For 15 crystals of space group P6_3/mmc that contain carbon, we calculated the formation energy and lattice parameter a with PET-OMat-S, using UPET, and collect the results here.

| crystal | formation energy (eV/atom) | a (Å) |
|---|---|---|
| Zr3Al3C5 | -0.605 | 3.354 |
| Hf2TlC | -0.650 | 3.332 |
| Nb2GeC | -0.573 | 3.241 |
| Ti2CS | -1.280 | 3.205 |
| Zr2WC | -0.175 | 3.170 |
| Nb4AlC3 | -0.554 | 3.167 |
| Ti3SnC2 | -0.831 | 3.159 |
| ReC2 | 1.284 | 3.156 |
| Ta3C2 | -0.400 | 3.149 |
| Ta4AlC3 | -0.626 | 3.145 |
| Ti3GeC2 | -0.888 | 3.099 |
| Ti3SiC2 | -0.872 | 3.078 |
| Ti3C2 | -0.739 | 3.072 |
| Mo2AlC | -0.202 | 3.034 |
| ScBC | -0.635 | 2.916 |

The highest formation energy in the table belongs to ReC2 (1.284 eV/atom), the lowest to Ti2CS (-1.280 eV/atom). For these crystals, knowing the formation energy says little about the lattice parameter a. The 5 crystals that contain titanium have a mean formation energy of -0.922 eV/atom, the others -0.314 eV/atom.